**A comparison of formation energies across crystals that contain antimony**

This table collects calculated formation energies for 10 crystals that contain antimony. The calculations were carried out in VASP with PBE. It should be said that the mean atomic mass is taken from the formula and is not an output of the calculations.

```
crystal	formation energy (eV/atom)	mean atomic mass (u)
In6Sb5P (P-4m2)	-0.12	110.7
AlGa5InSb7 (R3m)	-0.15	95.9
Al2GaBiSb4 (P-4m2)	-0.02	102.5
Al3GaBi2Sb2 (C2)	-0.05	101.5
Al2Ga4SbAs2P3 (Cm)	-0.37	58.1
In2SbAs (C222)	0.03	106.6
Sr2AgAuSb2 (P-6m2)	-0.82	120.6
Li3SbTe4 (P-43m)	-0.49	81.6
B8Sb3As2P3 (P3m1)	0.12	43.4
Sr4NbSbS8 (C2/m)	-1.36	58.7
```

In this table there is no clear relationship between the mean atomic mass and the formation energy. Although the mean atomic mass of Al2Ga4SbAs2P3 (58.1 u) is very close to that of Sr4NbSbS8 (58.7 u), the formation energy is quite different: −0.37 eV/atom against −1.36 eV/atom.